The following table gives calculated values of the electron affinity, surface energy and ionisation energy for 7 films with (11-20) faces. All calculations were carried out with LDA in VASP 6.6.1.

```
crystal	crystal structure	film	electron affinity (eV)	surface energy (J/m²)	ionisation energy (eV)
ScAlN2(11-20)	R3m	4.8 Å	3.030	1.9	4.5
AlIn2Sb3(11-20)	P3m1	6.7 Å	4.867	0.6	4.9
Ga2AsP(11-20)	R3m	5.8 Å	5.223	0.9	5.4
GaAlAs2(11-20)	R3m	6.0 Å	5.195	0.9	5.4
InN(11-20)	wurtzite	7.0 Å	5.113	1.6	5.6
GaAgO2(11-20)	P3m1	4.6 Å	5.272	0.5	6.3
ScAlO3(11-20)	R3c	10.1 Å	3.052	1.8	6.9
```

Among the crystals of the table, GaAgO2(11-20) had the largest electron affinity, at 5.272 eV, and ScAlN2(11-20) the smallest, at 3.030 eV. The electron affinity and the surface energy largely ran against each other: a larger electron affinity usually came with a lower surface energy. One exception was Ga2AsP(11-20): its electron affinity was larger than that of AlIn2Sb3(11-20) (5.223 eV against 4.867 eV), yet its surface energy, 0.9 J/m², was higher than the 0.6 J/m² of AlIn2Sb3(11-20).